Crystals of space group P6_3/mcm: calculated density and volume per atom

The density and volume per atom given here for 16 crystals of space group P6_3/mcm were obtained by calculation, with PBE as the method and VASP as the code. The mean atomic mass listed here is derived from the formula, not computed by the workflow. The densities here are likely slightly too low, since PBE usually gives volumes slightly larger than measured.

| crystal | mean atomic mass (u) | density (g/cm³) | volume per atom (Å³) |
|---|---|---|---|
| B3C | 11 | 2.8 | 6.5 |
| AlH7 | 4 | 0.6 | 11.4 |
| CoH3 | 15 | 2.1 | 12.5 |
| Li3Si | 12 | 1.4 | 14.9 |
| TaW2Ge3 | 128 | 13.0 | 16.3 |
| TaP3 | 68 | 6.8 | 16.8 |
| Ta5Ga3 | 139 | 13.5 | 17.1 |
| ZnS3 | 40 | 3.9 | 17.3 |
| Zr3H | 69 | 6.4 | 17.9 |
| Mg3C | 21 | 1.9 | 18.4 |
| PrRh3H | 90 | 8.0 | 18.8 |
| SrLi3 | 27 | 1.6 | 28.6 |
| TiTl2Te3 | 140 | 7.1 | 32.6 |
| ZrBr3 | 83 | 4.0 | 34.1 |
| Tb3InOs | 156 | 7.6 | 34.2 |
| Ba | 137 | 3.7 | 61.4 |

- The largest volume per atom in this set belongs to Ba (61.4 Å³), and the smallest volume per atom belongs to B3C (6.5 Å³).
- As a broad tendency, the crystals with a larger volume per atom are also the ones with a higher mean atomic mass, though not in every case.
- A counterexample appears with SrLi3 and TaW2Ge3: with 28.6 Å³ against 16.3 Å³, SrLi3 has the larger volume per atom, and still its mean atomic mass is lower, at 27 u compared with 128 u.